The following table presents the maximum shift of a host atom and outward shift of the neighbours of 10 point defects in crystals that contain iron, as calculated with PET-OMat-S using UPET.

| crystal | crystal structure | defect | max. shift of a host atom (Å) | mean outward shift of neighbours (Å) |
|---|---|---|---|---|
| Fe6Co5Ni | Pmmm | Co vacancy (site 3 of 3), cell of 23 atoms | 0.098 | -0.09 |
| FeNi | R-3m | Fe vacancy, cell of 31 atoms | 0.047 | -0.03 |
| Al5Fe3 | P4/mmm | Fe vacancy (site 1 of 2), cell of 31 atoms | 0.087 | -0.05 |
| Fe3Sn | P6_3/mmc | Fe-on-Sn antisite, cell of 24 atoms | 0.090 | -0.07 |
| MnFe3 | P4/mmm | Fe vacancy (next to 4 Fe and 4 Mn), cell of 31 atoms | 0.082 | -0.07 |
| ZrNbFe4 | F-43m | Nb-on-Fe antisite, cell of 24 atoms | 0.074 | 0.07 |
| Sr2Fe2Se2OF2 | I4/mmm | Fe vacancy, cell of 35 atoms | 0.265 | 0.13 |
| CaFeSeO | Pnma | Ca vacancy, cell of 31 atoms | 0.478 | 0.42 |
| FeCo | CsCl type | Fe-on-Co antisite, cell of 32 atoms | 0.004 | 0.00 |
| FeSe2 | Pnnm | Fe vacancy, cell of 23 atoms | 0.044 | 0.02 |

The maximum shift of a host atom ranges from 0.004 Å for the Fe-on-Co antisite in FeCo to 0.478 Å for the Ca vacancy in CaFeSeO. Within this table, the outward shift of the neighbours and the maximum shift of a host atom show no clear relation to each other.